The data set covers 13 crystals of two elements. For each of them the band gap and effective hole mass were calculated in GPAW 26.7.0 with GLLB-SC, and the results are listed in the table. The calculations start from crystal structures that had previously been relaxed with PBE.

<table>
<tr><th>crystal</th><th>structure</th><th>band gap (eV)</th><th>hole mass (mₑ)</th></tr>
<tr><td>PbBr2</td><td>rutile</td><td>4.419</td><td>1.2</td></tr>
<tr><td>SiC</td><td>zinc blende</td><td>2.536</td><td>0.3</td></tr>
<tr><td>Al2O3</td><td>R-3c</td><td>9.238</td><td>1.1</td></tr>
<tr><td>Si3N4</td><td>P6_3/m</td><td>7.086</td><td>1.1</td></tr>
<tr><td>AlN</td><td>P6_3/mmc</td><td>5.178</td><td>0.5</td></tr>
<tr><td>Si9C</td><td>I-4</td><td>1.396</td><td>0.3</td></tr>
<tr><td>Li3Bi</td><td>P6_3/mmc</td><td>1.235</td><td>0.3</td></tr>
<tr><td>AgBr</td><td>rock salt</td><td>1.867</td><td>0.6</td></tr>
<tr><td>AlP</td><td>zinc blende</td><td>2.831</td><td>0.4</td></tr>
<tr><td>Si11Ge</td><td>Pmm2</td><td>1.038</td><td>0.2</td></tr>
<tr><td>ZnSe</td><td>wurtzite</td><td>2.164</td><td>0.3</td></tr>
<tr><td>AgCl</td><td>rock salt</td><td>2.423</td><td>0.8</td></tr>
<tr><td>SnO2</td><td>P4_2/mnm</td><td>2.594</td><td>1.7</td></tr>
</table>

Among the crystals listed, the largest effective hole mass belongs to SnO2 (1.7 mₑ) and the smallest effective hole mass to Si11Ge (0.2 mₑ). In general, the effective hole mass follows the band gap: where the band gap is larger, the effective hole mass is usually larger too. One departure from this trend is SiC: its band gap of 2.536 eV is larger than that of AgBr (1.867 eV), yet its effective hole mass, 0.3 mₑ, is smaller than the 0.6 mₑ of AgBr. The same kind of departure appears when AlN is compared with SnO2. The band gap of AlN is larger, at 5.178 eV versus 2.594 eV, while its effective hole mass is smaller, at 0.5 mₑ versus 1.7 mₑ.